### Density and lattice parameter a for a set of crystals of space group P4mm that contain platinum

The density and lattice parameter a of 11 crystals of space group P4mm that contain platinum were obtained from PBEsol calculations run in GPAW 26.7.0, and the results are tabulated here.

```
crystal    density (g/cm³)  a (Å)
LaYGa4Pt4            11.50   4.16
NiCuPtMo9            11.29   3.87
Pt2SiGe              13.52   3.47
ZrTaZnPt             13.03   3.41
HfTaZnPt             15.32   3.40
TiTaZnPt             13.01   3.34
NiPtSiGe             10.77   3.32
TiAlPtW              12.49   3.17
TiCoCuPt             11.65   3.10
CoPdPtSi3             9.57   2.91
MnFeNiPt             11.98   2.68
```

Sorting the crystals by lattice parameter a did not bring the densities into any clear order. Of the crystals in the table, LaYGa4Pt4 had the largest lattice parameter a, at 4.16 Å, and MnFeNiPt the smallest, at 2.68 Å. The lattice parameter a showed no steady trend down the group in the series TiTaZnPt 3.34 Å, ZrTaZnPt 3.41 Å, HfTaZnPt 3.40 Å.